**Band gap and electron affinity across films that contain tin**

In this section we look at 9 films that contain tin, whose band gap and electron affinity were calculated with HSE06 in VASP and are given in the table below. Before these calculations were made, the crystal structures had been relaxed with a different method, LDA.

| crystal | crystal structure | film | band gap (eV) | electron affinity (eV) |
|---|---|---|---|---|
| Ge2Sn2Br(0001) | – | 14 Å, H-capped, Br at the surface | 0.3 | 5.46 |
| Ge2SnTe2Se(11-20) | P3m1 | 6.2 Å | 0.6 | 4.14 |
| Sn2Pb3S5(001) | – | 15 Å, Sn at the surface | 0.9 | 3.72 |
| SiSn(100) | Pmma | 16.6 Å, H-capped | 1.2 | 3.56 |
| Si2Ge2SnC(11-20) | P3m1 | 3.8 Å | 1.2 | 4.08 |
| Hf3Sn2O10(100) | – | 9 Å, Sn at the surface | 1.9 | 4.48 |
| BaSnPbO4(001) | – | 13 Å, Pb at the surface | 3.5 | 2.38 |
| Ba2SnO4(001) | – | 13 Å, Ba at the surface | 3.7 | 1.07 |
| BaSrSnO4(001) | – | 13 Å, Sr at the surface | 4.2 | 1.39 |

- The electron affinity ranges from 1.07 eV for Ba2SnO4(001) up to 5.46 eV for Ge2Sn2Br(0001).
- On the whole, crystals with a larger electron affinity tend to have a smaller band gap, although the trend is not without exceptions.
- The tendency does not hold for Hf3Sn2O10(100) and Sn2Pb3S5(001). With a larger electron affinity (4.48 eV against 3.72 eV), Hf3Sn2O10(100) still has a larger band gap (1.9 eV against 0.9 eV).
- For the 3 crystals that contain barium, the mean electron affinity is 1.61 eV, and for all the others it is 4.24 eV.